## Results for crystals of four elements: formation energy, maximum atomic spin moment and volume per atom

For 11 crystals of four elements, the formation energy, maximum atomic spin moment and volume per atom were calculated with PBE+U using VASP. The results are collected in the following table. The mean atomic mass listed in the table is not a result of the calculations but follows directly from the chemical formula.

```
crystal       structure  mean atomic mass (u)  formation energy (eV/atom)  max. spin moment of an atom (μB)  volume per atom (Å³)
NaTi6Mn2O13         R-3                  28.5                      -3.000                              4.56                  11.8
BaVP2O8            C2/c                  31.5                      -2.946                              1.03                  14.2
Sr3ZrMn2O9     P6_3/mmc                  40.5                      -2.921                              2.99                  12.9
Ta2V2Mn2O9        P-3c1                  47.8                      -2.710                              4.59                  11.9
Sr6Mn2Mo3O18         P1                  41.8                      -2.682                              3.82                  13.0
Ba4Cr3SnO12        C2/m                  50.8                      -2.538                              2.15                  13.0
CaMnGe2O6          C2/c                  33.6                      -2.449                              4.62                  12.9
ZnAlFeO4           Imma                  30.3                      -2.375                              4.30                  10.4
LiLuMn3O8          P3m1                  36.5                      -2.349                              3.12                  10.8
V2CrTlO8         P2_1/m                  40.5                      -2.014                              1.20                  15.1
SrCo2Re2O7          R32                  57.5                      -1.542                              2.49                  19.8
```

Crystals with a larger volume per atom tend to have a smaller maximum atomic spin moment, although the relation is not strict. One departure from the trend concerns CaMnGe2O6 and LiLuMn3O8. With a volume per atom of 12.9 Å³, CaMnGe2O6 lies above LiLuMn3O8 at 10.8 Å³, but its maximum atomic spin moment, 4.62 μB, is larger than that of LiLuMn3O8, 3.12 μB. The comparison of Ta2V2Mn2O9 with ZnAlFeO4 gives a further counterexample. Here Ta2V2Mn2O9 has the larger volume per atom (11.9 Å³ versus 10.4 Å³), and its maximum atomic spin moment, at 4.59 μB, is nevertheless larger than the value of 4.30 μB for ZnAlFeO4. Of the crystals in the table, CaMnGe2O6 has the largest maximum atomic spin moment at 4.62 μB, and BaVP2O8 the smallest at 1.03 μB. For the 6 crystals that contain manganese, the maximum atomic spin moment averages 3.95 μB. The corresponding figure for the other crystals is 2.23 μB.